Crystals of space group I4/mmm that contain aluminium: densities of states near the Fermi level

The table below gives the densities of states near the Fermi level of 11 crystals of space group I4/mmm that contain aluminium, calculated with LDA (VWN) in FLEUR. Structural relaxation was carried out separately, with PBEsol, before the present calculations were run. Unlike the other columns, the mean atomic mass is taken from the formula rather than from the calculations.

| crystal | mean atomic mass (u) | DOS within 0.2 eV of the Fermi level (states/eV per atom) |
|---|---|---|
| Al3W2 | 89.7 | 0.499 |
| TaAl3 | 65.5 | 0.156 |
| Al3Mo2 | 54.6 | 0.557 |
| Al6Ir | 50.6 | 0.344 |
| BaAl4 | 49.1 | 0.269 |
| Al3Mo | 44.2 | 0.767 |
| NbAl3 | 43.5 | 0.134 |
| SrAl4 | 39.1 | 0.258 |
| TiAl3 | 32.2 | 0.442 |
| Al6Co | 31.5 | 0.433 |
| Al6Ni | 31.5 | 0.371 |

At 0.767 states/eV per atom, the density of states near the Fermi level of Al3Mo exceeds that of every other entry, and at 0.134 states/eV per atom, the density of states near the Fermi level of NbAl3 is below all the rest. In this table the density of states near the Fermi level and the mean atomic mass vary without any obvious connection to one another.